The table lists minimum optical phonon frequency and longitudinal speed of sound for 10 crystals that contain aluminium, calculated with PET-OMat-S in UPET. Unlike the other columns, mean atomic mass is taken from the formula rather than calculated.

```
crystal,mean atomic mass (u),min. optical phonon at Γ (cm⁻¹),longitudinal speed of sound (km/s)
NbAlCoNi (Pmmm),59,-58,5.8
Ti4Al7Pt (Pmmm),48,71,6.4
Al8P3N5 (P3m1),24,42,8.2
TiAl2Co (R3m),40,70,5.3
NbAlCuRh (P4mm),72,137,5.8
AlAgPtRu (F-43m),108,126,4.5
Al5As2P3 (Imm2),38,81,6.8
Al3Co (Cu3Au type),35,149,7.1
AlBAsN (R3m),32,153,8.1
Al3NiCuRu (Amm2),51,99,5.7
```

Longitudinal speed of sound ranges from 4.5 km/s for AlAgPtRu to 8.2 km/s for Al8P3N5. As longitudinal speed of sound rises, mean atomic mass mostly falls. NbAlCoNi and TiAl2Co break the pattern. The longitudinal speed of sound of NbAlCoNi is higher (5.8 km/s against 5.3 km/s), but its mean atomic mass is higher (59 u against 40 u). The table gives imaginary frequencies with a minus sign. Their presence means that the structure is not stable in this form.